## Calculated maximum gap near the Fermi level and maximum atomic spin moment for point defects in crystals that contain sulfur

The values in the table are computed ones: the maximum gap near the Fermi level and maximum atomic spin moment of 10 point defects in crystals that contain sulfur, from PBEsol runs in GPAW. Before these calculations, the structures had already been relaxed with r2SCAN.

```
crystal    crystal structure                                               defect  max. gap near the Fermi level (eV)  max. spin moment of an atom (μB)
NaLi3S2                Fd-3m                     O interstitial, cell of 25 atoms                               2.707                             0.259
TiSnS4                   I-4                           In-doped, cell of 30 atoms                               1.020                             0.085
Mg2SeS                   R3m  Mg vacancy (next to 3 S and 1 Se), cell of 31 atoms                               2.284                             0.304
BeAg2SiS4                I-4                           Sb-doped, cell of 40 atoms                               1.050                             0.098
CdS              zinc blende                           Fe-doped, cell of 32 atoms                               0.799                             3.207
ZnCd5Te5S               P3m1           Cd vacancy (site 4 of 5), cell of 35 atoms                               0.766                             0.002
SnS2                   Fd-3m                                             6.25% Mg                               1.007                             0.170
MgSc2S4               spinel                           Ti-doped, cell of 28 atoms                               1.016                             0.577
CuInS2                 I-42d                            W-doped, cell of 40 atoms                               0.261                             0.591
NbS2I2                     –                                      8.33% Te, sheet                               1.002                             0.285
```

In this table the maximum atomic spin moment and the maximum gap near the Fermi level show no clear relation to each other. The maximum gap near the Fermi level spans the range from 0.261 eV for W-doped CuInS2 to 2.707 eV for the O interstitial in NaLi3S2.